The entries of the following table give the transverse speed of sound and effective electron mass of 10 crystals that contain bromine, as computed with r2SCAN in GPAW.

```json
[
  {"crystal": "Li4Br3Cl", "structure": "Pm-3m", "transverse speed of sound (km/s)": 2.5, "electron mass (mₑ)": 0.386},
  {"crystal": "SrCa2AsBr3", "structure": "P4/mmm", "transverse speed of sound (km/s)": 2.6, "electron mass (mₑ)": 0.429},
  {"crystal": "CsBr", "structure": "rock salt", "transverse speed of sound (km/s)": 1.2, "electron mass (mₑ)": 0.390},
  {"crystal": "CsPbBr3", "structure": "cubic perovskite", "transverse speed of sound (km/s)": 1.4, "electron mass (mₑ)": 0.223},
  {"crystal": "Cu2HgBr4", "structure": "I-42m", "transverse speed of sound (km/s)": 1.1, "electron mass (mₑ)": 0.182},
  {"crystal": "CsCdBr3", "structure": "cubic perovskite", "transverse speed of sound (km/s)": 1.7, "electron mass (mₑ)": 0.190},
  {"crystal": "Li2BrCl", "structure": "P4/mmm", "transverse speed of sound (km/s)": 2.7, "electron mass (mₑ)": 0.411},
  {"crystal": "Sr2CaAsBr3", "structure": "P4/mmm", "transverse speed of sound (km/s)": 2.4, "electron mass (mₑ)": 0.426},
  {"crystal": "NaBr", "structure": "rock salt", "transverse speed of sound (km/s)": 2.1, "electron mass (mₑ)": 0.331},
  {"crystal": "AgBr", "structure": "rock salt", "transverse speed of sound (km/s)": 1.3, "electron mass (mₑ)": 0.220}
]
```

Among all entries, the largest effective electron mass is found for SrCa2AsBr3 and the smallest effective electron mass for Cu2HgBr4, with values of 0.429 mₑ and 0.182 mₑ respectively. In these crystals, a higher transverse speed of sound generally goes along with a larger effective electron mass. Comparing CsCdBr3 with CsBr shows a departure from the tendency: CsCdBr3 has the higher transverse speed of sound (1.7 km/s versus 1.2 km/s) but the smaller effective electron mass (0.190 mₑ versus 0.390 mₑ).